None of the numbers in this table were measured. They are the minimum direct gap, density and effective electron mass of 11 crystals of space group I4/m, computed with r2SCAN in VASP.

```
crystal    minimum direct gap (eV)  density (g/cm³)  electron mass (mₑ)
Sr2HfSnO6                     4.97             7.02                0.39
La2ScAlO6                     4.00             6.15                0.67
BaTiO3                        2.99             5.07                3.80
TaInPb2O6                     2.87             9.77                0.32
TiSnPb2O6                     2.81             8.74                0.37
HfPbO3                        2.81             8.55                0.41
Sr2ZnMoO6                     2.77             5.77                1.76
PbZrO3                        2.76             6.65                0.43
PbTiO3                        2.62             6.83                1.10
Ca2ZnMoO6                     2.53             4.80                2.08
TiSnO3                        1.51             4.95                1.08
```

No crystal here exceeds TaInPb2O6 in density, which reaches 9.77 g/cm³, and none falls below Ca2ZnMoO6, at 4.80 g/cm³. As a rule of thumb, the density runs against the effective electron mass here. A crystal whose effective electron mass is larger mostly has a density that is lower. The tendency does not hold everywhere. Compared with TiSnO3, Sr2ZnMoO6 has a larger effective electron mass (1.76 mₑ against 1.08 mₑ) but a higher density (5.77 g/cm³ against 4.95 g/cm³).